### Computed band gaps across crystals that contain chlorine

The values below are band gaps of 20 crystals that contain chlorine, computed with revTPSS as implemented in VASP. A prior relaxation with PBEsol provided the crystal structures for these calculations. The mean atomic mass is not a calculated result but follows from the formula.

\begin{tabular}{lrrr}
\hline
crystal & structure & mean atomic mass (u) & band gap (eV) \\
\hline
LiCl & rock salt & 21 & 6.8 \\
NaClO3 & P2\_1/m & 21 & 5.4 \\
BaHCl & P4/nmm & 58 & 3.5 \\
La2NCl3 & Ibam & 66 & 3.4 \\
BaPbC2S2N2Cl2 & Pm & 53 & 3.0 \\
Rb2PtCl4 & P4/mmm & 73 & 2.2 \\
NaInCl4 & R-3m & 47 & 2.1 \\
Cs2ScCuCl6 & P-3m1 & 59 & 1.8 \\
CsGeI2Cl & Pmmm & 99 & 1.8 \\
Rb4PdPtCl8 & I4/mmm & 66 & 1.8 \\
Na4BN2Cl & P4/mmm & 21 & 1.3 \\
MgAg6Cl8 & Fm-3m & 64 & 1.2 \\
Ba2PCl & R-3m & 85 & 1.1 \\
Ag6HgCl8 & Fm-3m & 75 & 0.9 \\
CuH4Cl2O2 & C2/m & 19 & 0.4 \\
K2OsBr2Cl4 & Imm2 & 63 & 0.0 \\
Ni2PCl & P3m1 & 46 & 0.0 \\
Cu4BN2Cl & P4/mmm & 41 & 0.0 \\
GeSnPCl & R3m & 64 & 0.0 \\
LiNbNCl & P-6m2 & 37 & 0.0 \\
\hline
\end{tabular}

No clear tendency links the band gap of these crystals to their mean atomic mass. For the 3 crystals that contain phosphorus, the mean band gap comes to 0.4 eV. The remaining crystals average 2.1 eV.